## Calculated density of states near the Fermi level and change in volume per atom of point defects in crystals that contain copper

Listed here are the density of states near the Fermi level and change in volume per atom of 12 point defects in crystals that contain copper, each value calculated with PBE in VASP 6.6.1.

| crystal | crystal structure | defect | DOS within 0.4 eV of the Fermi level (states/eV per atom) | change in volume (%) |
|---|---|---|---|---|
| Al4CuRu | R-3m | 14.3% Zn | 0.4 | 0.684 |
| AlCu2Ag | P2/m | 25% Au | 0.3 | 0.029 |
| Cu4SnN4 | P-43m | C-doped, cell of 36 atoms | 0.7 | 0.095 |
| Ti2Al3Cu | Cm | 8.33% Zn | 0.8 | −0.233 |
| Zr3Cu4Si2 | P-62m | 25% As | 0.4 | 0.593 |
| Al4CuPt | I422 | Ga-doped, cell of 24 atoms | 0.4 | 0.241 |
| Al4CoCu2Ir | Cmm2 | Ni-doped, cell of 32 atoms | 0.2 | 0.412 |
| Cu2SeS | P3m1 | 16.7% Sb | 0.3 | 0.745 |
| Cu2Sb | P4/nmm | P-doped, cell of 24 atoms | 0.3 | −2.243 |
| AlNiCuAg | F-43m | In-doped, cell of 32 atoms | 0.4 | 1.753 |
| BaGa4Cu3 | P4/mmm | 16.7% Co | 0.5 | −1.761 |
| GaCuTe2 | R-3m | Ag-doped, cell of 28 atoms | 0.5 | 1.346 |

Sorting the crystals by change in volume per atom does not bring their density of states near the Fermi level into any recognisable order. The change in volume per atom ranges from −2.243 % for P-doped Cu2Sb to 1.753 % for In-doped AlNiCuAg.